In this exercise we work with 9 crystals that contain oxygen, whose band gaps were computed at the PBE level in VASP. These values were computed on structures relaxed beforehand with PBEsol. Unlike the other columns, the mean atomic mass comes from the chemical formula, not from the calculations.

```json
[
  {"crystal": "Zr2SnPbO6", "structure": "P4/mmm", "band gap (eV)": 2.057, "mean atomic mass (u)": 60.44},
  {"crystal": "ZrSnPb2O6", "structure": "Amm2", "band gap (eV)": 2.353, "mean atomic mass (u)": 72.03},
  {"crystal": "YScO3", "structure": "R-3c", "band gap (eV)": 3.508, "mean atomic mass (u)": 36.37},
  {"crystal": "HgSO4", "structure": "Pmn2_1", "band gap (eV)": 1.554, "mean atomic mass (u)": 49.44},
  {"crystal": "TaVO5", "structure": "I4mm", "band gap (eV)": 0.171, "mean atomic mass (u)": 44.56},
  {"crystal": "BaSrZrHfO6", "structure": "P4/nmm", "band gap (eV)": 3.413, "mean atomic mass (u)": 59.07},
  {"crystal": "ZrNbPb2O6", "structure": "Fm-3m", "band gap (eV)": 0.000, "mean atomic mass (u)": 69.45},
  {"crystal": "MgZn2O3", "structure": "P3m1", "band gap (eV)": 1.289, "mean atomic mass (u)": 33.84},
  {"crystal": "Sr2NbRuO6", "structure": "C2/m", "band gap (eV)": 0.000, "mean atomic mass (u)": 46.52}
]
```

Within this table, band gap and mean atomic mass show no clear relation.